Computed band gap and formation energy for crystals that contain magnesium

Using CP2K and PBE+D4, we obtained the band gap and formation energy of 10 crystals that contain magnesium, listed in the table that follows. The mean atomic mass is not produced by the calculations but is fixed by the formula.

| crystal | structure | band gap (eV) | formation energy (eV/atom) | mean atomic mass (u) |
|---|---|---|---|---|
| Li2MgAg3 | P-3m1 | 0.00 | -0.156 | 60.30 |
| MgAuBi | P4/nmm | 0.00 | -0.196 | 143.42 |
| LiMgBi | P4/nmm | 0.00 | -0.371 | 80.08 |
| Mg4Ag3Au | Im-3m | 0.00 | -0.264 | 77.22 |
| MgZn3CdTe5 | R3m | 0.92 | -0.463 | 97.09 |
| MgZnO2 | R3m | 1.51 | -2.029 | 30.42 |
| Mg3ZnS4 | P-6m2 | 1.63 | -1.318 | 33.32 |
| BaMgSe2 | R-3m | 1.70 | -1.560 | 79.89 |
| MgZn2Se2S | I-4m2 | 1.80 | -0.915 | 57.51 |
| MgF2 | rutile | 6.58 | -3.517 | 20.77 |

On the whole, the formation energy falls as the band gap rises. One exception is given by MgZn2Se2S and MgZnO2: the band gap is larger for MgZn2Se2S (1.80 eV) than for MgZnO2 (1.51 eV), while the formation energy is higher for MgZn2Se2S (-0.915 eV/atom) than for MgZnO2 (-2.029 eV/atom).